# Computed outward shift of the neighbours, defect formation energy and maximum shift of a host atom of point defects in crystals that contain titanium

The following table gives the outward shift of the neighbours, defect formation energy and maximum shift of a host atom for 16 point defects in crystals that contain titanium. These values come from MACE-MPA-0+D3(BJ) calculations carried out in MACE 0.3.16.

| crystal | crystal structure | defect | mean outward shift of neighbours (Å) | defect formation energy (eV) | max. shift of a host atom (Å) |
|---|---|---|---|---|---|
| Ti2Pt2SiGe | R3m | Ti-on-Pt antisite (next to 1 Ge, 3 Si and 4 Ti), cell of 24 atoms | -0.01 | 3.561 | 0.0 |
| TiS2 | – | Ti vacancy, sheet, cell of 47 atoms | 0.04 | 6.561 | 0.1 |
| Ti2SO | Imm2 | O vacancy, cell of 31 atoms | 0.17 | 5.065 | 0.3 |
| TiO2 | P4_2/mnm | Ti vacancy, cell of 23 atoms | 0.17 | 5.247 | 0.5 |
| PbTiO3 | P4mm | Ti-on-Pb antisite, cell of 30 atoms | -0.11 | -1.712 | 0.2 |
| HfTiO4 | P2_1 | Hf-on-Ti antisite, cell of 24 atoms | 0.06 | -1.816 | 0.1 |
| Hf3TiO8 | C222 | O vacancy (site 1 of 3), cell of 35 atoms | 0.11 | 5.839 | 0.2 |
| BaSrTi2O6 | Cm | Ti vacancy (site 1 of 2), cell of 29 atoms | 0.12 | 14.149 | 0.2 |
| ZrHf2TiS8 | – | S vacancy (next to 1 Hf and 2 Ti), sheet, cell of 35 atoms | 0.37 | 2.010 | 0.4 |
| BaSr2Ti3O9 | P-3m1 | O vacancy (site 2 of 2), cell of 29 atoms | 0.16 | 5.262 | 0.2 |
| TiPtSn | half-Heusler | Sn vacancy, cell of 23 atoms | -0.04 | 4.020 | 0.0 |
| ZrTi2Pb3O9 | Cmm2 | Ti vacancy, cell of 29 atoms | 0.49 | 11.842 | 1.0 |
| BaTiO3 | P4mm | Ti vacancy, cell of 29 atoms | 0.18 | 13.812 | 0.3 |
| TiSnS4 | Imma | Sn vacancy, cell of 35 atoms | 0.33 | 4.146 | 0.9 |
| Sr3Ti2O7 | I4/mmm | Ti vacancy, cell of 23 atoms | 0.06 | 14.692 | 0.2 |
| SrTiO3 | cubic perovskite | Ti-on-Sr antisite, cell of 40 atoms | -0.03 | 4.753 | 0.0 |

Crystals with a larger maximum shift of a host atom tend to have a larger outward shift of the neighbours as well. Compared with the Ti vacancy in TiS2, the Ti-on-Pb antisite in PbTiO3 has a larger maximum shift of a host atom (0.2 Å against 0.1 Å) but a smaller outward shift of the neighbours (-0.11 Å against 0.04 Å), contrary to the trend. The largest outward shift of the neighbours in the set belongs to the Ti vacancy in ZrTi2Pb3O9, at 0.49 Å, while the Ti-on-Pb antisite in PbTiO3 has the smallest outward shift of the neighbours, at -0.11 Å. The defects carry no charge, and their energies assume exchange of atoms with the pure elements.